# Volume per atom, maximum zone-centre phonon frequency without LO shift and minimum direct gap of crystals that contain chlorine

The table below lists the volume per atom, maximum zone-centre phonon frequency without LO shift and minimum direct gap of 8 crystals that contain chlorine, all calculated with r2SCAN+D4 in the unnamed code.

| crystal | volume per atom (Å³) | max. phonon at Γ, no LO shift (cm⁻¹) | minimum direct gap (eV) |
|---|---|---|---|
| CsCl (rock salt) | 42.5 | 103.4 | 5.5 |
| RbCl (rock salt) | 35.8 | 120.7 | 5.6 |
| AgCl (rock salt) | 21.0 | 122.5 | 3.6 |
| KCl (rock salt) | 30.8 | 148.7 | 5.9 |
| AcCl3 (P6_3/m) | 28.6 | 247.2 | 5.6 |
| CaCl2 (Pnnm) | 27.6 | 253.6 | 6.1 |
| Bi2SCl2O (P-4m2) | 21.7 | 371.7 | 1.9 |
| KClO3 (P2_1/m) | 16.6 | 991.7 | 5.9 |

On the whole, the maximum zone-centre phonon frequency without LO shift goes down as the volume per atom goes up: where the volume per atom is larger, the maximum zone-centre phonon frequency without LO shift tends to be lower. The tendency does not hold everywhere. Compare AcCl3 and AgCl: the volume per atom is 28.6 Å³ for AcCl3 and 21.0 Å³ for AgCl, while the maximum zone-centre phonon frequency without LO shift is 247.2 cm⁻¹ for AcCl3 and 122.5 cm⁻¹ for AgCl, so the maximum zone-centre phonon frequency without LO shift of AcCl3 is higher. The maximum zone-centre phonon frequency without LO shift spans from 103.4 cm⁻¹ for CsCl to 991.7 cm⁻¹ for KClO3.